Table of densities for crystals that contain niobium

Using VASP and PBE, the densities were calculated for 11 crystals that contain niobium, as listed in the table below. The column for the mean atomic mass is taken from the formula rather than from the calculations.

```
crystal                mean atomic mass (u)  density (g/cm³)
NbAlRhRu (P4mm)                        81.0              9.1
Ta4NbWC2N4 (Imm2)                      90.0             12.8
NbSi7C8 (P3m1)                         24.1              3.7
NbAl3O7 (Cmmm)                         26.0              4.1
TaNb4P5 (P-6m2)                        70.7              7.3
Ti2NbVO8 (C2/m)                        30.6              4.7
Ta2NbAl9 (Fmmm)                        58.1              6.0
Ba3SrSc2Nb2O12 (P4mm)                  48.4              5.6
Ta6NbSbN8O8 (P1)                       64.2              7.7
NbAl7Rh3W (P312)                       64.5              7.0
NbW3Si6Ge2 (C2/m)                      79.8              9.2
```

As a rule, the mean atomic mass and the density go up together here, though not in every case. NbAlRhRu does not fit this tendency. Its mean atomic mass is higher than that of NbW3Si6Ge2 (81.0 u against 79.8 u), yet its density is lower (9.1 g/cm³ against 9.2 g/cm³). The 3 crystals that contain tungsten have a mean density of 9.7 g/cm³, the others one of 6.0 g/cm³. The highest density belongs to Ta4NbWC2N4, and the lowest to NbSi7C8.

Measured volumes are usually a bit smaller than those from PBE, so densities from PBE are usually a bit too low. Whether all of these crystals can be made is not something these calculations show. A few of them exist only on paper.